Calculated minimum direct gaps for crystals of two elements

The table lists minimum direct gaps for 15 crystals of two elements, calculated with PBE in SIESTA 5.4.2. The underlying structures come from a prior relaxation with r2SCAN. Mean atomic masses follow from the chemical formulas and are not results of the calculations.

```
crystal    structure  mean atomic mass (u)  minimum direct gap (eV)
BiS2            C2/m                  91.0                     1.31
SnC             P3m1                  65.4                     1.01
BaO2            Pnma                  56.4                     3.63
Sn3N4          I-43d                  58.9                     0.34
Ta2O5         I4/mmm                  63.1                     1.57
SnC           P6_3mc                  65.4                     1.00
MgO      zinc blende                  20.2                     3.61
Sc2O3           C2/m                  27.6                     3.95
IrAs2         P2_1/c                 114.0                     1.01
ZrO2          Pca2_1                  41.1                     3.90
Cs2S3         Cmc2_1                  72.4                     1.51
SiC         wurtzite                  20.0                     3.97
BaSe2           C2/c                  98.4                     0.85
Ta2O5           Cmmm                  63.1                     2.75
SiO2          P3_221                  20.0                     6.39
```

The minimum direct gap ranges from 0.34 eV for Sn3N4 to 6.39 eV for SiO2. Crystals with a larger minimum direct gap mostly have a lower mean atomic mass. One exception is BiS2 compared with Sn3N4: its minimum direct gap is larger (1.31 eV against 0.34 eV), but its mean atomic mass is higher (91.0 u against 58.9 u). Averaged over the 7 crystals that contain oxygen, the minimum direct gap is 3.69 eV. For the rest it is 1.38 eV. SnC (P6_3mc) and IrAs2 match closely in minimum direct gap, at 1.00 eV and 1.01 eV, while their mean atomic mass values, 65.4 u and 114.0 u, are clearly apart.